The density and volume per atom reported here for 9 crystals of space group I4/mmm are calculated values. I obtained them with PBE, as implemented in the unnamed code, and list them in the table. The mean atomic mass is given for reference and comes from the chemical formula, not from any calculation.

```
crystal,density (g/cm³),volume per atom (Å³),mean atomic mass (u)
Rb3Cl,1.978,61.2,72.96
PdCl4,2.797,29.5,49.64
AgPb2,10.727,26.9,174.09
RbAg3,6.764,25.1,102.27
NaSe3,4.979,21.7,64.98
Ga,6.132,18.9,69.72
Al2H,1.624,18.7,18.32
AlPd4,8.178,18.4,90.53
GaP,4.875,17.1,50.35
```

Of the crystals in the table, AgPb2 has the highest density, 10.727 g/cm³, and Al2H has the lowest, 1.624 g/cm³. Crystals with a higher mean atomic mass tend to have a higher density as well, although the trend is not strict. This does not hold for Rb3Cl and NaSe3. Although Rb3Cl has the higher mean atomic mass (72.96 u against 64.98 u), its density (1.978 g/cm³) is lower than that of NaSe3 (4.979 g/cm³). Despite its heavier atoms, Rb3Cl has the lower density, because its atoms take up more room than those of NaSe3 (61.2 Å³ against 21.7 Å³ per atom).